Calculated mean nearest-neighbour distance and formation energy of crystals of space group R3m

For this exercise we take 15 crystals of space group R3m and tabulate their mean nearest-neighbour distance and formation energy, values that were calculated with MACE-MPA-0+D3(BJ) using MACE. Note that the column for the mean atomic mass comes from the formula alone and not from the calculations.

| crystal | mean nearest-neighbour distance (Å) | formation energy (eV/atom) | mean atomic mass (u) |
|---|---|---|---|
| Sb3AsTe4Se2 | 2.914 | -0.138 | 111 |
| Sb4Te3S3 | 2.878 | -0.248 | 97 |
| InBi3S6 | 2.718 | -0.527 | 93 |
| In3TlCdAs4Se | 2.641 | -0.186 | 104 |
| Sn4SeS7 | 2.584 | -0.538 | 65 |
| MoSe2 | 2.534 | -0.702 | 85 |
| WSeS | 2.452 | -0.758 | 98 |
| ZnHgSeS | 2.418 | -0.468 | 94 |
| AlInP2 | 2.407 | -0.350 | 51 |
| Ga2SeS | 2.405 | -0.657 | 63 |
| YSc3AlN5 | 2.221 | -1.836 | 32 |
| Ga2PN | 2.093 | -0.289 | 46 |
| ZnSnO3 | 2.050 | -1.610 | 46 |
| CsBrO3 | 1.996 | -0.963 | 52 |
| Zn2AlGaIn2O8 | 1.977 | -2.043 | 42 |

The mean nearest-neighbour distance ranges from 1.977 Å for Zn2AlGaIn2O8 up to 2.914 Å for Sb3AsTe4Se2. As a rule, though not without exceptions, a larger mean nearest-neighbour distance goes together with a higher mean atomic mass in this table. A case that runs against it is InBi3S6, whose mean nearest-neighbour distance of 2.718 Å exceeds the 2.452 Å of WSeS, while its mean atomic mass of 93 u is lower than the value for WSeS, 98 u. Compare ZnHgSeS and AlInP2. Their mean nearest-neighbour distance is almost equal (2.418 Å and 2.407 Å), while the mean atomic mass is 94 u for the first and 51 u for the second.